# Films with (001) faces and their computed mean nearest-neighbour distance, work function and surface energy

Calculations with PBEsol in the unnamed plane-wave code supply the mean nearest-neighbour distance, work function and surface energy of 14 films with (001) faces, and the table collects the results.

```
crystal	crystal structure	film	mean nearest-neighbour distance (Å)	work function (eV)	surface energy (J/m²)
SnBi(001)	Cmce	13.0 Å	3.098	4.08	0.442
Tl2HgSiTe4(001)	I-42m	14.0 Å	2.803	5.13	0.539
BaSi2(001)	P4_332	11.7 Å	2.672	3.29	0.848
AlAs(001)	rock salt	13.1 Å	2.579	4.76	0.538
Cu3Sn(001)	Pmmn	4.8 Å	2.538	4.56	0.917
TiSi2(001)	Fddd	8.5 Å	2.502	3.77	2.165
MgNb2S4(001)	Pnnm	8.4 Å	2.418	4.16	1.720
Ni(001)	fcc	8.7 Å	2.413	5.07	2.673
Al4Ni3(001)	C2/m	9.1 Å	2.374	4.51	1.634
NiGe(001)	Pnma	8.6 Å	2.331	4.56	1.675
NiSi(001)	P2_13	8.9 Å	2.308	4.80	1.078
RuP3(001)	P-1	3.6 Å	2.226	5.11	1.535
YSc2N3(001)	Immm	19.5 Å	2.206	3.61	3.034
Co3B(001)	Pnma	6.5 Å	1.956	5.08	3.063
```

- As a tendency, the crystals whose surface energy is higher show a smaller mean nearest-neighbour distance, even if a few do not fit.
- TiSi2(001) and NiSi(001) run against this tendency. TiSi2(001) has the higher surface energy (2.165 J/m² against 1.078 J/m²), while its mean nearest-neighbour distance of 2.502 Å is larger than the 2.308 Å of NiSi(001).
- The two ends of the table in mean nearest-neighbour distance are SnBi(001), with 3.098 Å, and Co3B(001), with 1.956 Å, the former having the largest mean nearest-neighbour distance and the latter the smallest mean nearest-neighbour distance.